Calculated with PBEsol in GPAW, the mean nearest-neighbour distance, density of states near the Fermi level and formation energy of 7 crystals of two elements are collected in the table below.

| crystal | structure | mean nearest-neighbour distance (Å) | DOS within 0.2 eV of the Fermi level (states/eV per atom) | formation energy (eV/atom) |
|---|---|---|---|---|
| Cr3Ga | Pm-3n | 2.34 | 0.66 | -0.070 |
| Li2Ta | Cmmm | 2.69 | 0.53 | 0.452 |
| In3Au | P6_3/mmc | 2.92 | 0.39 | -0.030 |
| GaP | WC type | 2.59 | 0.38 | 0.064 |
| MoC | NiAs type | 2.16 | 0.38 | -0.122 |
| MnO2 | rutile | 1.87 | 0.23 | -1.644 |
| Ge5Sn | P3m1 | 2.49 | 0.05 | 0.035 |

The mean nearest-neighbour distance ranges from 1.87 Å for MnO2 to 2.92 Å for In3Au. Where the mean nearest-neighbour distance is larger, the formation energy is usually higher too. With a mean nearest-neighbour distance of 2.92 Å, In3Au exceeds GaP (2.59 Å) in this respect, yet the formation energy of In3Au, -0.030 eV/atom, is lower than that of GaP, 0.064 eV/atom.